Computed lattice parameter b and volume per atom: crystals of space group Pm that contain nitrogen

This page collects calculated lattice parameter b and volume per atom for 11 crystals of space group Pm that contain nitrogen. The calculations were carried out in GPAW at the r2SCAN level. No calculation is needed for the mean atomic mass, which is given by the formula.

\begin{tabular}{lrrr}
\hline
crystal & mean atomic mass (u) & b (Å) & volume per atom (Å³) \\
\hline
Al4SbPN2 & 36 & 3.54 & 16.238 \\
Hf2CN & 96 & 3.25 & 12.106 \\
In3P2N & 70 & 3.96 & 21.841 \\
Si3GeC2N8 & 21 & 2.81 & 9.293 \\
NbWCN & 76 & 3.03 & 11.527 \\
Si3Ge2CN8 & 25 & 2.91 & 10.352 \\
AlIn2BN4 & 40 & 3.15 & 11.348 \\
Ge2SiN4 & 33 & 3.03 & 11.731 \\
Ta2WMoCN & 111 & 3.07 & 12.971 \\
Si3GeSn2N8 & 36 & 3.10 & 12.610 \\
Ge2SnN4 & 46 & 3.19 & 13.651 \\
\hline
\end{tabular}

Among the listed crystals, the lattice parameter b is largest for In3P2N, at 3.96 Å, and smallest for Si3GeC2N8, at 2.81 Å. In general, the lattice parameter b is larger where the volume per atom is larger. An exception is found for Ge2SiN4 and AlIn2BN4: the volume per atom of Ge2SiN4 is larger (11.731 Å³ against 11.348 Å³), yet its lattice parameter b is smaller (3.03 Å against 3.15 Å). The 4 crystals that contain silicon have a mean lattice parameter b of 2.96 Å, the others one of 3.31 Å.